Crystals that contain cobalt: net spin moment per atom and volume per atom

Below are the net spin moment per atom and volume per atom of 12 crystals that contain cobalt. None of these numbers are measured. They come from PBE calculations done in VASP 6.6.1.

```json
[
  {"crystal": "Co3Ni4Cu3", "structure": "P4mm", "net moment per atom (μB)": 0.7, "volume per atom (Å³)": 11.18},
  {"crystal": "Mn4FeCo4Ni4Cu3", "structure": "I4mm", "net moment per atom (μB)": 1.3, "volume per atom (Å³)": 11.57},
  {"crystal": "TiNbCo4", "structure": "F-43m", "net moment per atom (μB)": 0.2, "volume per atom (Å³)": 12.40},
  {"crystal": "Mn2Al3InCo2", "structure": "Fmmm", "net moment per atom (μB)": 0.4, "volume per atom (Å³)": 13.21},
  {"crystal": "FeCo3Pt3Mo", "structure": "P-4m2", "net moment per atom (μB)": 0.9, "volume per atom (Å³)": 13.42},
  {"crystal": "TaCoMo", "structure": "P3m1", "net moment per atom (μB)": 0.7, "volume per atom (Å³)": 15.18},
  {"crystal": "CaAl6Ga3Co2", "structure": "P6/mmm", "net moment per atom (μB)": 0.0, "volume per atom (Å³)": 17.35},
  {"crystal": "CoCu3SnP10", "structure": "R3m", "net moment per atom (μB)": 0.1, "volume per atom (Å³)": 17.97},
  {"crystal": "CeCo2GeSn", "structure": "I4mm", "net moment per atom (μB)": 0.2, "volume per atom (Å³)": 18.34},
  {"crystal": "Y3MnCo2", "structure": "I4_1/amd", "net moment per atom (μB)": 0.0, "volume per atom (Å³)": 19.62},
  {"crystal": "Ca2Ga3Co", "structure": "Fmmm", "net moment per atom (μB)": 0.0, "volume per atom (Å³)": 20.90},
  {"crystal": "CoPd3Bi4", "structure": "Cmc2_1", "net moment per atom (μB)": 0.0, "volume per atom (Å³)": 21.27}
]
```

The net spin moment per atom and the volume per atom broadly run in opposite directions here. A larger net spin moment per atom usually means a smaller volume per atom, though not in every case. TaCoMo and TiNbCo4 are a case where the trend breaks. Although TaCoMo has the larger net spin moment per atom, at 0.7 μB versus 0.2 μB, its volume per atom is larger, at 15.18 Å³ versus 12.40 Å³.

Calculations of this kind do not tell us whether all of these crystals can actually be made, and some of them exist only on paper.